The table lists the surface energy and band gap of 9 films that contain magnesium, calculated with PBE in FLEUR MaX-R8.1.

```
crystal         crystal structure    film  surface energy (J/m²)  band gap (eV)
MgZnO2(110)                P4/mmm   6.4 Å                   0.72            1.1
MgAl(11-20)                  R-3m   9.1 Å                   0.73            0.0
MgCd2O3(10-10)              P-3m1  11.2 Å                   1.61            0.0
BaMg2P2(11-20)              P-3m1  13.2 Å                   0.72            1.5
Mg2Zn(101)                 I4/mmm  15.5 Å                   0.83            0.0
MgPb(10-10)                  R-3m   9.3 Å                   0.45            0.0
LiMg2(0001)              P6_3/mmc   7.6 Å                   0.67            0.0
Mg2ZnO3(100)                 C2/m  19.2 Å                   0.74            2.5
Mg3Cd(0001)              P6_3/mmc   5.1 Å                   0.57            0.0
```

Across the table, the surface energy gave no clear indication of the band gap. The mean surface energy was 1.02 J/m² for the 3 crystals that contain oxygen, against 0.66 J/m² for the rest.